Table of volume per atom and density for crystals of two elements

Using VASP, the volume per atom and density of 17 crystals of two elements were calculated with BLYP+D4. The results are tabulated below. The mean atomic mass was obtained from the formula, not from the calculations.

| crystal | mean atomic mass (u) | volume per atom (Å³) | density (g/cm³) |
|---|---|---|---|
| SiC (wurtzite) | 20.05 | 10.3 | 3.2 |
| CaO (rock salt) | 28.04 | 14.0 | 3.3 |
| VS2 (CdI2 type) | 38.35 | 16.9 | 3.8 |
| GaP (wurtzite) | 50.35 | 20.2 | 4.1 |
| MnO2 (P-3m1) | 28.98 | 10.4 | 4.6 |
| NiSi2 (fluorite) | 38.29 | 13.2 | 4.8 |
| CdSe (wurtzite) | 95.69 | 29.3 | 5.4 |
| BAs (P4/mmm) | 42.87 | 13.0 | 5.5 |
| CoO (rock salt) | 37.47 | 9.5 | 6.5 |
| PbS (rock salt) | 119.63 | 28.8 | 6.9 |
| PbSe (rock salt) | 143.09 | 31.7 | 7.5 |
| PbTe (rock salt) | 167.40 | 37.1 | 7.5 |
| MoTe2 (P6_3/mmc) | 117.05 | 25.3 | 7.7 |
| TlF (rock salt) | 111.69 | 23.6 | 7.9 |
| TaRu (P4/mmm) | 141.01 | 16.1 | 14.6 |
| TaN (WC type) | 97.48 | 11.0 | 14.7 |
| WC (WC type) | 97.93 | 10.6 | 15.4 |

Where the volume per atom is larger, the mean atomic mass is usually higher too. Not all crystals follow this pattern. For CdSe, the volume per atom is 29.3 Å³ and thus larger than the 16.1 Å³ of TaRu, while the mean atomic mass of CdSe (95.69 u) is lower than that of TaRu (141.01 u). Among the listed crystals, 3 contain lead. Their mean volume per atom is 32.5 Å³, compared with 16.0 Å³ for the rest. For MnO2 and WC, the values of volume per atom lie close together (10.4 Å³, 10.6 Å³), whereas those of mean atomic mass do not (28.98 u, 97.93 u).